Using UPET 0.3.1 at the PET-MAD-S 1.6 level, we have calculated the density and volume per atom of 11 crystals of three elements. The results are collected in the table below.

| crystal | density (g/cm³) | volume per atom (Å³) |
|---|---|---|
| Sr2MgSb2 (Cmc2_1) | 4.3 | 34.108 |
| GePb4C (Cm) | 8.7 | 29.054 |
| Hg2TeS (Fmmm) | 8.9 | 26.161 |
| GeSnSe2 (R-3m) | 5.8 | 24.879 |
| Ge3SnSe4 (Pmmm) | 5.7 | 23.692 |
| CdGeP2 (R3m) | 4.4 | 23.201 |
| HfSiO4 (P6_3mc) | 3.3 | 22.900 |
| LiGaAu (half-Heusler) | 8.2 | 18.487 |
| LaCo2B2 (I4/mmm) | 7.1 | 13.106 |
| Li8TeO3 (Pm-3m) | 2.8 | 11.484 |
| TiTa3C4 (Cmmm) | 12.2 | 10.871 |

The largest volume per atom in the table belongs to Sr2MgSb2 (34.108 Å³), and the smallest to TiTa3C4 (10.871 Å³). For the crystals listed, knowledge of the volume per atom gives little indication of the density. The density follows from the mean atomic mass and the volume per atom: their quotient, in u/Å³, multiplied by 1.6605 gives the value in g/cm³.